This table holds calculated maximum gap near the Fermi level, distance to the site's neighbours and substitution energy for 20 silver-doped crystals. The calculations were done in the unnamed code at the r2SCAN level.

```
crystal      crystal structure                                                                 defect  max. gap near the Fermi level (eV)  mean distance to neighbours (Å)  substitution energy (eV)
Cu3N                 ReO3 type                                             Ag-doped, cell of 32 atoms                                0.25                             2.06                     0.819
MgCu2GeTe4               I-42m                                             Ag-doped, cell of 40 atoms                                0.37                             2.76                     0.089
Zn2HgTe2Se                  Cm  Ag-doped, +4.5% biaxial strain in the (10-10) plane, cell of 24 atoms                                0.38                             2.70                     0.667
Cu3PSe4                 Pmn2_1                                             Ag-doped, cell of 32 atoms                                0.38                             2.62                     0.180
Pb2SeS                  P4/mmm                                             Ag-doped, cell of 32 atoms                                0.43                             2.97                     1.598
Cd3Cu2Sn3O8                 C2                                             Ag-doped, cell of 32 atoms                                0.44                             2.82                     0.997
BiFeO3                     R3c                                             Ag-doped, cell of 30 atoms                                0.57                             2.53                     3.666
GeTe                       R3m                                             Ag-doped, cell of 32 atoms                                0.58                             3.07                     0.021
Sc4C3                    I-43d                                             Ag-doped, cell of 28 atoms                                0.65                             2.28                     4.231
ZnO                zinc blende                                             Ag-doped, cell of 32 atoms                                0.82                             2.22                     4.191
Cd2AsP3                     C2                                             Ag-doped, cell of 24 atoms                                0.85                             2.60                     1.171
SrTiO3                  I4/mcm                                             Ag-doped, cell of 40 atoms                                0.98                             2.04                    11.773
Zn2GaCuS4                I-42m                                             Ag-doped, cell of 32 atoms                                1.73                             2.47                     2.120
In2Si2O7                  C2/m                                             Ag-doped, cell of 33 atoms                                2.30                             2.20                     5.877
ZnS                        R3m                                             Ag-doped, cell of 30 atoms                                2.42                             2.48                     2.631
Ta2O5                     C2/c                                             Ag-doped, cell of 28 atoms                                2.53                             2.01                    13.798
BeSe               zinc blende                                             Ag-doped, cell of 54 atoms                                2.69                             2.50                     3.026
CuBC4N4                  P-43m                                             Ag-doped, cell of 40 atoms                                3.42                             2.22                     1.004
Al2O3                     R-3c                                             Ag-doped, cell of 70 atoms                                4.66                             2.10                     9.976
LiCl                 rock salt                                             Ag-doped, cell of 54 atoms                                5.13                             2.69                     3.108
```

In most cases, the crystals with a higher substitution energy are those with a smaller distance to the site's neighbours. Compare Ag-doped BiFeO3 with Ag-doped Cu3N. The substitution energy of Ag-doped BiFeO3 is higher (3.666 eV against 0.819 eV), while its distance to the site's neighbours is larger (2.53 Å against 2.06 Å), contrary to the tendency. The 3 crystals that contain tellurium have a mean distance to the site's neighbours of 2.84 Å. For the others, the mean is 2.40 Å. The distance to the site's neighbours ranges from 2.01 Å for Ag-doped Ta2O5 to 3.07 Å for Ag-doped GeTe.